# Volume per atom and effective electron mass of crystals that contain strontium

Using PBE in the unnamed plane-wave code, we obtained the volume per atom and effective electron mass of 9 crystals that contain strontium. The table shows them. The mean atomic mass comes from the chemical formula, not from the calculations.

```
crystal	structure	volume per atom (Å³)	mean atomic mass (u)	electron mass (mₑ)
SrBeO2	Cmcm	11.4	32.2	0.544
BaSrTi2O6	P4/mmm	12.6	41.7	0.598
Sr2ZrSnO6	P4/mcc	13.9	48.1	0.421
Sr2ZrSnO6	P4/mmm	14.2	48.1	0.315
BaSr2Zr2SnO9	Cmmm	14.5	50.5	0.516
BaSrHfTiO6	Pmm2	13.8	54.7	0.703
SrMgNb2Pb2O9	P-3m1	13.4	57.1	0.682
SrCaAg4O4	C2	18.9	62.3	0.953
SrSn2PbO6	Pmn2_1	13.9	62.8	0.713
```

The effective electron mass ranges from 0.315 mₑ for Sr2ZrSnO6 (P4/mmm) to 0.953 mₑ for SrCaAg4O4. Effective electron mass and mean atomic mass mostly rise together. A larger effective electron mass usually comes with a higher mean atomic mass.

SrBeO2 and Sr2ZrSnO6 (P4/mmm) go against this trend. The effective electron mass of SrBeO2 is larger (0.544 mₑ against 0.315 mₑ). Yet its mean atomic mass is lower: 32.2 u against 48.1 u. The mean effective electron mass is 0.417 mₑ among the 3 crystals that contain zirconium and 0.699 mₑ among the remaining ones.